Exercise: band gap, mean nearest-neighbour distance and density of crystals of space group Cc

Below are 10 crystals of space group Cc. Their band gap, mean nearest-neighbour distance and density were computed at the PBEsol level with VASP.

| crystal | band gap (eV) | mean nearest-neighbour distance (Å) | density (g/cm³) |
|---|---|---|---|
| BaBrClO6 | 4.2 | 1.72 | 3.646 |
| Ca2MgSe3 | 2.9 | 2.66 | 3.006 |
| SiS2 | 2.7 | 2.14 | 2.225 |
| Mg4Se3S | 2.6 | 2.51 | 3.019 |
| Zr2N2O | 2.0 | 2.06 | 5.924 |
| Al3Sb2As | 1.1 | 2.54 | 4.091 |
| MgCd3Te4 | 1.1 | 2.80 | 5.318 |
| InCuTeS | 0.2 | 2.41 | 5.660 |
| Cu2GeTe3 | 0.0 | 2.54 | 6.145 |
| SiSn | 0.0 | 2.47 | 4.607 |

Consider only the 3 crystals that contain tellurium. Their mean band gap comes to 0.4 eV. The remaining crystals give a mean of 2.2 eV. Next we compare the band gap with the density. Crystals with a larger band gap mostly have a lower density. An exception to the trend: Zr2N2O has a larger band gap than SiSn (2.0 eV against 0.0 eV), but a higher density (5.924 g/cm³ against 4.607 g/cm³). Measured band gaps are usually larger than those calculated with PBEsol.